A computational survey of band gap and volume per atom in crystals that contain oxygen

Here I report calculated band gap and volume per atom for 11 crystals that contain oxygen. All values come from PBE+D4 calculations carried out in CP2K.

| crystal | band gap (eV) | volume per atom (Å³) |
|---|---|---|
| Sr2CuBr2O2 (I4/mmm) | 0.000 | 19.72 |
| CaCuSO (Pmmm) | 0.000 | 16.38 |
| CaCuO2 (P4/mmm) | 0.000 | 11.94 |
| CuO (P4_2/mmc) | 0.000 | 11.08 |
| CdO (rock salt) | 0.000 | 13.35 |
| InAgO2 (R-3m) | 0.170 | 15.12 |
| HgO (Imm2) | 0.187 | 17.71 |
| Bi2O3 (P-3m1) | 1.020 | 15.65 |
| BiSbO4 (P2_1/c) | 1.260 | 15.25 |
| NaIO4 (I4_1/a) | 1.628 | 14.57 |
| SrCu2O2 (I4_1/amd) | 1.736 | 14.91 |

- I find the largest volume per atom for Sr2CuBr2O2 and the smallest for CuO, at 19.72 Å³ and 11.08 Å³ respectively.
- No consistent trend links the volume per atom to the band gap among these crystals.
- Although the volume per atom of InAgO2 (15.12 Å³) is close to that of BiSbO4 (15.25 Å³), their band gaps differ markedly, at 0.170 eV and 1.260 eV.

With PBE+D4, calculated band gaps generally come out below the measured ones.